# Point defects in crystals that contain copper: change in volume per atom and distance to the site's neighbours

The unnamed code was used with PBE to calculate change in volume per atom and distance to the site's neighbours. The calculations cover 18 point defects in crystals that contain copper. The table below gives the results.

\begin{tabular}{lrrrr}
\hline
crystal & crystal structure & defect & change in volume (\%) & mean distance to neighbours (Å) \\
\hline
GaInCu2O4 & P-3m1 & 25\% Cl & 15.741 & 2.1168 \\
InCuO2 & R-3m & Pb-doped, cell of 28 atoms & 3.267 & 2.4109 \\
Be3CuO4 & Amm2 & F-doped, cell of 32 atoms & 2.652 & 2.0881 \\
GaInCu2Te4 & I-4 & Pb-doped, cell of 32 atoms & 2.537 & 3.0215 \\
FeCu2GeS4 & I-42m & Sb-doped, cell of 32 atoms & 2.161 & 2.5496 \\
Cu2ZnSnSe4 & I-42m & I-doped, cell of 40 atoms & 1.910 & 2.8360 \\
GaCuS2 & Pmn2\_1 & 12.5\% Ge & 1.595 & 2.5828 \\
InCuSe2 & I-42d & Pb-doped, cell of 32 atoms & 1.378 & 2.8521 \\
CuAgSn & I4/mmm & 10\% Au & 1.376 & 2.8970 \\
Cu5Au2Pd & P4/mmm & 25\% Hg & 1.349 & 2.7305 \\
MgCu5S6 & Cm & 10\% Al & 1.302 & 2.2949 \\
Al3Cu2 & P-3m1 & Ge-doped, +1.6\% biaxial strain in the (0001) plane, cell of 45 atoms & 0.425 & 2.7997 \\
InCuPI & I2\_12\_12\_1 & 12.5\% Pd & 0.278 & 2.2912 \\
Al4Cu15 & P4/mmm & 3.33\% Li & 0.216 & 2.6225 \\
Cr4AlCuTe8 & F-43m & Sb-doped, cell of 28 atoms & -0.610 & 2.7205 \\
BaZnCuAs2 & I-4m2 & 11.1\% Ni & -0.638 & 2.3590 \\
Cr4AlCuS8 & F-43m & Mn-doped, cell of 28 atoms & -1.006 & 2.3685 \\
CuAuSn8 & C222 & Fe-doped, cell of 40 atoms & -1.039 & 2.7055 \\
\hline
\end{tabular}

Knowing the distance to the site's neighbours of a crystal in this table says little about its change in volume per atom. Averaged over the 3 crystals that contain oxygen, the change in volume per atom is 7.220 %. Averaged over the others, it is 0.749 %.